The values of density of states near the Fermi level, mean nearest-neighbour distance and lattice parameter c shown here for 6 crystals of space group Cmcm that contain boron were obtained from calculations with r2SCAN, run in GPAW 26.7.0.

```json
[
  {"crystal": "NiB", "DOS within 0.2 eV of the Fermi level (states/eV per atom)": 0.27, "mean nearest-neighbour distance (Å)": 1.9344, "c (Å)": 2.96},
  {"crystal": "VB", "DOS within 0.2 eV of the Fermi level (states/eV per atom)": 0.28, "mean nearest-neighbour distance (Å)": 2.0091, "c (Å)": 2.96},
  {"crystal": "ReB", "DOS within 0.2 eV of the Fermi level (states/eV per atom)": 0.44, "mean nearest-neighbour distance (Å)": 2.0256, "c (Å)": 2.97},
  {"crystal": "MoB", "DOS within 0.2 eV of the Fermi level (states/eV per atom)": 0.42, "mean nearest-neighbour distance (Å)": 2.0810, "c (Å)": 3.08},
  {"crystal": "WB", "DOS within 0.2 eV of the Fermi level (states/eV per atom)": 0.37, "mean nearest-neighbour distance (Å)": 2.0926, "c (Å)": 3.10},
  {"crystal": "AlMoB", "DOS within 0.2 eV of the Fermi level (states/eV per atom)": 0.22, "mean nearest-neighbour distance (Å)": 2.1559, "c (Å)": 3.10}
]
```

The mean nearest-neighbour distance and the density of states near the Fermi level vary largely independently of one another across the table. In density of states near the Fermi level, the table spans from AlMoB, at 0.22 states/eV per atom, up to ReB, at 0.44 states/eV per atom.